### Calculated values of maximum atomic spin moment, formation energy and volume per atom for crystals of space group C2/c

For 15 crystals of space group C2/c I calculated the maximum atomic spin moment, formation energy and volume per atom with PBE, running the calculations in VASP 6.6.1. The results are in the table that follows. Unlike the other columns, the mean atomic mass follows from the formula alone.

| crystal | max. spin moment of an atom (μB) | formation energy (eV/atom) | volume per atom (Å³) | mean atomic mass (u) |
|---|---|---|---|---|
| Li2CrO3 | 1.9 | -2.09 | 10.2 | 19 |
| V2MoP12 | 0.9 | -0.29 | 15.6 | 38 |
| Mn2MoP12 | 0.0 | -0.38 | 14.6 | 39 |
| ZrCo2P12 | 0.0 | -0.44 | 15.5 | 39 |
| Ni2MoP12 | 0.0 | -0.25 | 14.9 | 39 |
| Mn3Cr2B2 | 0.0 | -0.27 | 9.5 | 41 |
| CoAsP3 | 0.0 | -0.22 | 16.0 | 45 |
| CaNi8Si3 | 0.0 | -0.49 | 12.3 | 49 |
| Y2Co3Si5 | 0.3 | -0.78 | 14.8 | 50 |
| Mn3Ga7Ni2 | 3.2 | -0.09 | 15.2 | 64 |
| Lu2Co3Si5 | 0.3 | -0.76 | 14.4 | 67 |
| Mg2Ga7Fe2Au | 0.0 | -0.17 | 17.6 | 70 |
| VMn2As12 | 0.9 | -0.11 | 18.1 | 71 |
| FeNiAs8 | 0.0 | -0.10 | 19.1 | 71 |
| Cr2Pt3P2 | 2.5 | -0.32 | 15.3 | 107 |

A higher formation energy usually goes with a larger volume per atom here. Compare Mn3Cr2B2 with Y2Co3Si5. Although Mn3Cr2B2 has the higher formation energy, -0.27 eV/atom against -0.78 eV/atom, its volume per atom of 9.5 Å³ is smaller than that of Y2Co3Si5, 14.8 Å³. The mean formation energy is -0.89 eV/atom for the 3 crystals that contain chromium and -0.34 eV/atom for all other crystals here.